### A table of crystals of space group P4mm with their Fermi velocity and density of states near the Fermi level

Calculations with LAK in VASP give the Fermi velocity and density of states near the Fermi level for the 9 crystals of space group P4mm in the table below. We did not relax the structures with the same method: that step had already been done with PBEsol.

| crystal | mean Fermi velocity (×10⁵ m/s) | DOS within 0.2 eV of the Fermi level (states/eV per atom) |
|---|---|---|
| AlNiCuIr | 3.5 | 0.606 |
| Ta2CuRu | 4.3 | 0.387 |
| TiNiPtRu | 2.2 | 1.026 |
| TiNiCuW | 3.1 | 0.536 |
| TiCuRuW | 3.7 | 0.558 |
| AlGaCoPd | 7.1 | 0.297 |
| Nb2CuRu | 4.1 | 0.499 |
| CuRuMo2 | 2.9 | 0.861 |
| TiCuAgW | 2.8 | 0.926 |

The Fermi velocity is highest for AlGaCoPd, at 7.1 ×10⁵ m/s, and lowest for TiNiPtRu, at 2.2 ×10⁵ m/s. On the whole, the density of states near the Fermi level is lower where the Fermi velocity is higher, although this is a tendency and not a strict rule. AlNiCuIr and TiNiCuW go against the tendency. Although the Fermi velocity of AlNiCuIr is higher (3.5 ×10⁵ m/s versus 3.1 ×10⁵ m/s), its density of states near the Fermi level is higher than that of TiNiCuW (0.606 states/eV per atom versus 0.536 states/eV per atom).

Some of these crystals exist only on paper, and calculations like these do not show which of them can be made.